# Calculated Young's modulus, bulk modulus and mean nearest-neighbour distance of crystals of space group Pmn2_1

The following table holds calculated Young's modulus, bulk modulus and mean nearest-neighbour distance for 10 crystals of space group Pmn2_1. We run all calculations with PET-OMAD-S in UPET 0.3.1.

| crystal | Young's modulus (GPa) | bulk modulus (GPa) | mean nearest-neighbour distance (Å) |
|---|---|---|---|
| YHO2 | 152.8 | 111.5 | 1.4627 |
| ZrTiN | 294.0 | 180.6 | 2.1351 |
| CuAgAs2S2 | 47.9 | 65.1 | 2.3006 |
| Si2Ge3Pb | 79.5 | 59.6 | 2.4312 |
| IrSbS | 188.5 | 137.7 | 2.4479 |
| ScNbSi2 | 205.5 | 133.9 | 2.5270 |
| TiPdSi2 | 135.5 | 157.2 | 2.5369 |
| Cd2TeS | 42.1 | 48.1 | 2.5931 |
| InPt2Sb | 97.1 | 133.0 | 2.6930 |
| VSbTe4 | 25.7 | 25.8 | 2.7767 |

The Young's modulus ranges from 25.7 GPa for VSbTe4 to 294.0 GPa for ZrTiN. Crystals with a higher Young's modulus mostly have a higher bulk modulus as well. Compare ScNbSi2 with TiPdSi2: ScNbSi2 has the higher Young's modulus, 205.5 GPa against 135.5 GPa, while its bulk modulus of 133.9 GPa is lower than the 157.2 GPa of TiPdSi2.